The following table summarises calculated minimum optical phonon frequency, volume per atom and density of states near the Fermi level for 7 crystals that contain aluminium, obtained with PBEsol in the unnamed code.

```
crystal,min. optical phonon at Γ (cm⁻¹),volume per atom (Å³),DOS within 0.2 eV of the Fermi level (states/eV per atom)
AlP (P6_3/mmc),-246.19,19.398,0.2
AlSb (Cmcm),65.07,22.923,0.3
Ti3Al2Mo (P-3m1),141.12,15.619,0.4
Al4PN3 (P3m1),98.78,12.480,0.1
Al2Co (antifluorite),280.66,14.673,0.6
Al5Co2NiIr2 (P2/m),112.10,12.265,0.4
Al6NiCuPt2 (P3m1),71.65,15.022,0.2
```

- In these crystals, a higher density of states near the Fermi level generally goes along with a higher minimum optical phonon frequency.
- A counterexample is provided by AlSb, whose density of states near the Fermi level of 0.3 states/eV per atom is higher than the 0.1 states/eV per atom of Al4PN3, while its minimum optical phonon frequency of 65.07 cm⁻¹ is lower than that of Al4PN3, which is 98.78 cm⁻¹.
- The minimum optical phonon frequency ranges from -246.19 cm⁻¹ for AlP to 280.66 cm⁻¹ for Al2Co.

An imaginary phonon frequency is shown in the table as a negative value. Any such value means that this form of the structure is not stable.